Mean nearest-neighbour distance and surface energy of films that contain nitrogen

Using PET-MAD-S 1.6 as implemented in UPET 0.3.1, we obtain the mean nearest-neighbour distance and surface energy of 12 films that contain nitrogen, shown in the table.

| crystal | crystal structure | film | mean nearest-neighbour distance (Å) | surface energy (J/m²) |
|---|---|---|---|---|
| AlB2PN2(100) | Imm2 | 5.1 Å | 1.550 | 1.50 |
| ZnSiN2(100) | Pna2_1 | 10.5 Å | 1.759 | 2.07 |
| AlN(110) | zinc blende | 9.3 Å | 1.839 | 2.49 |
| Mg2SiSnN4(100) | I-4 | 4.7 Å | 1.891 | 1.75 |
| Sn3N4(0001) | P6_3/m | 5.2 Å | 2.000 | 1.73 |
| TiVCN(110) | P4/mmm | 6.2 Å | 2.035 | 1.41 |
| ScTi2N3(010) | Immm | 8.6 Å | 2.081 | 1.40 |
| ZrHfTiN3(010) | Imm2 | 6.7 Å | 2.160 | 1.42 |
| Sc3In2N5(110) | I4/mmm | 4.6 Å | 2.182 | 1.13 |
| Ba3GaN3(0001) | P6_3/m | 5.7 Å | 2.214 | 0.42 |
| ZrInCN(110) | P4/mmm | 7.0 Å | 2.239 | 1.03 |
| YN(001) | rock salt | 7.4 Å | 2.370 | 1.17 |

YN(001) has the largest mean nearest-neighbour distance in the table (2.370 Å), and AlB2PN2(100) has the smallest mean nearest-neighbour distance (1.550 Å). In most cases, the crystal with the larger mean nearest-neighbour distance has the lower surface energy. Compared with AlB2PN2(100), AlN(110) has a larger mean nearest-neighbour distance (1.839 Å against 1.550 Å) but a higher surface energy (2.49 J/m² against 1.50 J/m²), contrary to the trend. YN(001) and Ba3GaN3(0001) form a further counterexample. Although YN(001) has the larger mean nearest-neighbour distance (2.370 Å versus 2.214 Å), it has a higher surface energy, with 1.17 J/m² against 0.42 J/m² for Ba3GaN3(0001).